**Young's modulus, longitudinal speed of sound and maximum zone-centre phonon frequency without LO shift calculated for crystals that contain zirconium**

We calculated the Young's modulus, longitudinal speed of sound and maximum zone-centre phonon frequency without LO shift of 10 crystals that contain zirconium with PET-OMat-S, using UPET, and collect the results in the table below.

| crystal | Young's modulus (GPa) | longitudinal speed of sound (km/s) | max. phonon at Γ, no LO shift (cm⁻¹) |
|---|---|---|---|
| ZrHf2Cr3N6 (Amm2) | 287.87 | 6.392 | 690.72 |
| ZrHf3 (P-6m2) | 134.60 | 3.868 | 126.75 |
| ZrTiInC (P-6m2) | 185.66 | 5.716 | 577.69 |
| ZrV2MoSi4 (Pmm2) | 137.38 | 6.254 | 418.56 |
| Zr4CrN5 (Immm) | 319.47 | 7.568 | 554.67 |
| Zr2CrMo5N8 (P2/m) | 427.69 | 7.887 | 579.16 |
| ZrRuSi2 (Pmn2_1) | 156.43 | 6.064 | 393.93 |
| ZrHf2CN2 (P-3m1) | 372.42 | 6.286 | 600.71 |
| Zr2HfVN4 (Pmm2) | 305.49 | 6.772 | 565.61 |
| ZrWN2 (Imm2) | 475.37 | 6.998 | 589.95 |

For the majority of entries, a crystal whose Young's modulus is higher than that of another also has a higher longitudinal speed of sound. For ZrTiInC and ZrV2MoSi4 the trend is reversed: ZrTiInC has the higher Young's modulus of the two (185.66 GPa against 137.38 GPa), while its longitudinal speed of sound is lower (5.716 km/s against 6.254 km/s). A mean Young's modulus of 364.72 GPa is found for the 6 crystals that contain nitrogen, and one of 153.52 GPa for all others. Values of the Young's modulus span the interval between 134.60 GPa, found for ZrHf3, and 475.37 GPa, found for ZrWN2.